Films that contain carbon: ionisation energy and minimum direct gap

The table lists the ionisation energy and minimum direct gap of 7 films that contain carbon. All values were calculated with PBE in GPAW.

```
crystal           crystal structure                    film  ionisation energy (eV)  minimum direct gap (eV)
Si3GeSnC3(11-20)               P3m1                   8.5 Å                   4.431                      0.2
Al2CS(11-20)                    R3m                   8.7 Å                   4.598                      0.8
Si2Ge2SnC(010)                   Cm                   3.7 Å                   4.801                      0.9
Si3C(100)                      Fmm2                   6.8 Å                   4.942                      0.7
Si5C(11-20)                    P3m1                   3.6 Å                   5.048                      0.8
Cs2TeC2SN2(100)                   –  8 Å, Te at the surface                   5.146                      3.5
SiCO4(010)                        –   8 Å, O at the surface                   8.126                      5.6
```

As a rule of thumb, a higher ionisation energy comes with a larger minimum direct gap in this table. Some crystals do not follow it. The trend does not hold for Si3C(100) and Al2CS(11-20). Ionisation energy: 4.942 eV for Si3C(100), 4.598 eV for Al2CS(11-20). Minimum direct gap: 0.7 eV for Si3C(100), 0.8 eV for Al2CS(11-20). So Si3C(100) has the higher ionisation energy, but its minimum direct gap is smaller. Si5C(11-20) and Cs2TeC2SN2(100) have nearly the same ionisation energy (5.048 eV and 5.146 eV). Their minimum direct gap differs clearly: 0.8 eV against 3.5 eV.